Computed defect formation energy, density of states near the Fermi level and outward shift of the neighbours for point defects in crystals that contain nitrogen

In the unnamed code, with PBE, the defect formation energy, density of states near the Fermi level and outward shift of the neighbours were calculated for 12 point defects in crystals that contain nitrogen, and the table reports the results.

| crystal | crystal structure | defect | defect formation energy (eV) | DOS within 0.4 eV of the Fermi level (states/eV per atom) | mean outward shift of neighbours (Å) |
|---|---|---|---|---|---|
| Sc5PN4 | R-3m | Sc vacancy (site 2 of 3), cell of 29 atoms | 5.9 | 0.099 | 0.16 |
| Al2Ga2AsN3 | Cm | Al vacancy (next to 4 N), cell of 31 atoms | 4.3 | 0.198 | 0.46 |
| Ta2NbN3 | P-6 | Ta vacancy (6-fold site), cell of 35 atoms | 3.9 | 0.206 | 0.08 |
| ZrHf3N4 | Imm2 | Hf vacancy (site 1 of 2), cell of 39 atoms | 3.5 | 0.270 | 0.11 |
| ZrNbN2 | P-6m2 | Nb vacancy, cell of 35 atoms | 3.1 | 0.377 | 0.12 |
| Hf4CN2 | I-4m2 | N vacancy (site 1 of 2), cell of 34 atoms | 3.0 | 0.490 | 0.06 |
| NbN | NiAs type | N vacancy, cell of 35 atoms | 2.6 | 0.294 | 0.00 |
| Ga2AsN | Cm | N vacancy (site 1 of 4), cell of 31 atoms | 1.3 | 0.128 | 0.12 |
| Hf4CN3 | Cmmm | C-on-N antisite (site 2 of 2), cell of 32 atoms | 1.1 | 0.257 | -0.02 |
| Ta2NbVN4 | Cm | V-on-Ta antisite (site 1 of 2), cell of 24 atoms | 0.2 | 0.137 | -0.02 |
| WMo3N4 | P-3m1 | Mo vacancy (site 2 of 2), cell of 31 atoms | -0.1 | 0.394 | 0.00 |
| WN | WC type | W vacancy, cell of 35 atoms | -3.1 | 0.436 | 0.05 |

Where the outward shift of the neighbours is larger, the defect formation energy is usually higher too. An exception is the W vacancy in WN against the C-on-N antisite in Hf4CN3: the W vacancy in WN has the larger outward shift of the neighbours of the two (0.05 Å against -0.02 Å), yet its defect formation energy of -3.1 eV is lower than that of the C-on-N antisite in Hf4CN3 (1.1 eV).

Here every defect is neutral, and atoms are exchanged with the pure elements when the energies are computed.